Calculated values of minimum direct gaps follow for 7 crystals of space group R-3m. Method: LDA. Program: Quantum ESPRESSO. The input structures had already been relaxed using rev-vdW-DF2. Mean atomic mass is included for reference. It is derived from the formula alone.

| crystal | mean atomic mass (u) | minimum direct gap (eV) |
|---|---|---|
| MgCl2 | 31.7 | 5.1 |
| ZnCl2 | 45.4 | 4.0 |
| HfCdCl6 | 63.0 | 3.6 |
| GePbI2F2 | 95.3 | 2.0 |
| SnPbI4 | 138.9 | 1.8 |
| CdPtCl6 | 65.0 | 1.6 |
| La2GeI2 | 120.8 | 0.3 |

The minimum direct gap of MgCl2 is the largest in the set (5.1 eV). The minimum direct gap of La2GeI2 is the smallest (0.3 eV). The trend is negative. Crystals whose mean atomic mass is higher usually show a smaller minimum direct gap.

The trend fails for GePbI2F2 and CdPtCl6. Of the two, GePbI2F2 has the higher mean atomic mass, at 95.3 u against 65.0 u. Yet its minimum direct gap of 2.0 eV is larger than the 1.6 eV of CdPtCl6. Grouped by whether they contain chlorine: mean minimum direct gap is 3.6 eV for the 4 that do and 1.4 eV for those that do not.